# Crystals that contain selenium: calculated minimum optical phonon frequency, band gap and maximum zone-centre phonon frequency without LO shift

Listed below are the calculated minimum optical phonon frequency, band gap and maximum zone-centre phonon frequency without LO shift of 7 crystals that contain selenium. The calculations were done with optB88-vdW in VASP 6.6.1.

| crystal | structure | min. optical phonon at Γ (cm⁻¹) | band gap (eV) | max. phonon at Γ, no LO shift (cm⁻¹) |
|---|---|---|---|---|
| Bi2Se3 | R-3m | 40.6 | 0.23 | 174.5 |
| Sb2Se3 | R-3m | 50.5 | 0.00 | 199.0 |
| HfSe2 | CdI2 type | 90.5 | 0.47 | 211.8 |
| Pb3SeS2 | P-3m1 | 45.6 | 0.45 | 229.2 |
| RuSe2 | Pa-3 | 130.9 | 0.25 | 265.6 |
| Cu2Se | Pn-3m | -35.9 | 1.55 | 322.1 |
| Se2C | rutile | 30.7 | 2.04 | 1239.9 |

The band gap ranges from 0.00 eV for Sb2Se3 to 2.04 eV for Se2C. Looking down the table, one sees that the band gap mostly follows the maximum zone-centre phonon frequency without LO shift: crystals with a higher maximum zone-centre phonon frequency without LO shift usually have a larger band gap. RuSe2 is an exception to this trend: its maximum zone-centre phonon frequency without LO shift is higher than that of HfSe2 (265.6 cm⁻¹ against 211.8 cm⁻¹), yet its band gap is smaller (0.25 eV against 0.47 eV).

The frequencies below zero in the table are imaginary frequencies, written with a minus sign by convention. They tell us that the structure is not stable in the form in which it was computed.